Results for crystals that contain magnesium: minimum direct gaps

The table below lists the minimum direct gaps of 9 crystals that contain magnesium, calculated with optB86b-vdW in VASP. The atomic positions and cell parameters were fixed at the result of a preceding relaxation with PBEsol. The mean atomic mass requires no calculation of the crystal, as it is fixed by the chemical formula.

| crystal | structure | minimum direct gap (eV) | mean atomic mass (u) |
|---|---|---|---|
| Mg2SiO4 | P-3m1 | 4.843 | 20 |
| Mg2GeO4 | P-3m1 | 3.526 | 26 |
| Mg3P2 | Pn-3m | 1.224 | 27 |
| Mg2SnO4 | P-3m1 | 2.103 | 33 |
| Mg5Sn2O7 | C2/m | 1.378 | 34 |
| Sr2MgMoO6 | I4/m | 2.311 | 39 |
| MgCu2SnS4 | I-4 | 0.360 | 50 |
| MgZnCd3Te5 | Cm | 1.024 | 106 |
| MgZnPb3Te5 | Cm | 0.562 | 135 |

As a rule, the crystals whose minimum direct gap is larger are those whose mean atomic mass is lower. The tendency is not without exceptions. One departure from the trend concerns Sr2MgMoO6 and Mg3P2. With a minimum direct gap of 2.311 eV, Sr2MgMoO6 lies above Mg3P2 at 1.224 eV, but its mean atomic mass, 39 u, is higher than that of Mg3P2, 27 u. Of the crystals in the table, Mg2SiO4 has the largest minimum direct gap at 4.843 eV, and MgCu2SnS4 the smallest at 0.360 eV.